**Table of gap between filled and empty levels and maximum atomic spin moment for point defects in crystals that contain lead**

HSE06 calculations in VASP supply the gap between filled and empty levels and maximum atomic spin moment for the 15 point defects in crystals that contain lead of this table. The crystal structures were relaxed with PBE beforehand.

| crystal | crystal structure | defect | gap between filled and empty levels (eV) | max. spin moment of an atom (μB) |
|---|---|---|---|---|
| CsPb2Br5 | I4/mcm | Ba-doped, cell of 32 atoms | 0.000 | 0.314 |
| Li4PbSe2I2 | P4/mmm | 25% S | 0.000 | 0.134 |
| ZrTiPb2O6 | P4mm | 16.7% P | 0.000 | 0.322 |
| Zn3Cd2PbSe6 | Cm | Cd vacancy (site 1 of 2), cell of 35 atoms | 0.400 | 0.192 |
| PbTiO3 | P4mm | 25% Ta | 0.420 | 0.717 |
| ScTaPb2O6 | Amm2 | Ta-on-Pb antisite, cell of 30 atoms | 0.472 | 0.245 |
| ZrTi2Pb3O9 | Pmm2 | 11.1% N | 0.517 | 0.543 |
| SrTi2PbO6 | P4mm | 25% Bi | 0.668 | 0.233 |
| TiSnPb2O6 | I4mm | 16.7% F | 1.266 | 0.342 |
| HfTiPb2O6 | Pmm2 | 8.33% Cl | 1.459 | 0.851 |
| SrTi3Pb2O9 | P4mm | 16.7% V | 1.522 | 0.974 |
| SrGePbO4 | P2_12_12_1 | N-doped, cell of 28 atoms | 1.661 | 0.572 |
| PbIF | – | Bi-doped, sheet, cell of 24 atoms | 1.722 | 0.612 |
| EuPbTe2 | R-3m | Pb-on-Eu antisite, cell of 28 atoms | 1.839 | 6.729 |
| Pb2BrClF2 | P4mm | S-doped, cell of 24 atoms | 1.857 | 0.529 |

For the Pb-on-Eu antisite in EuPbTe2 and S-doped Pb2BrClF2, the gap between filled and empty levels is close, at 1.839 eV and 1.857 eV. The maximum atomic spin moment, at 6.729 μB and 0.529 μB, is not. Crystals with a larger gap between filled and empty levels tend to have a larger maximum atomic spin moment, though not in every case.

Compared with HfTiPb2O6 with 8.33% Cl, S-doped Pb2BrClF2 has the larger gap between filled and empty levels (1.857 eV against 1.459 eV) and still the smaller maximum atomic spin moment (0.529 μB against 0.851 μB). Likewise, TiSnPb2O6 with 16.7% F does not follow the tendency relative to PbTiO3 with 25% Ta. Its gap between filled and empty levels is larger (1.266 eV against 0.420 eV), and its maximum atomic spin moment is nevertheless smaller (0.342 μB against 0.717 μB).